# Table: minimum direct gap, lattice parameter b and volume per atom of crystals of space group Amm2 that contain phosphorus

Calculated minimum direct gap, lattice parameter b and volume per atom for 6 crystals of space group Amm2 that contain phosphorus are tabulated here. Method: HSE06, program: VASP 6.6.1.

```
crystal,minimum direct gap (eV),b (Å),volume per atom (Å³)
Al3GaP4,2.3,7.733,20.4
Al3InP4,2.2,7.885,21.7
AlGa2InP4,2.2,7.875,21.7
Ca8Bi3PO2,1.9,6.603,25.6
B8SbAsP6,1.8,6.558,12.5
Al3BP4,1.8,7.431,18.1
```

As a rule, though not without exceptions, a crystal with a larger lattice parameter b also has a larger minimum direct gap. Al3InP4 and Al3GaP4 run against this: Al3InP4 has the larger lattice parameter b (7.885 Å against 7.733 Å), yet its minimum direct gap is smaller, 2.2 eV against 2.3 eV.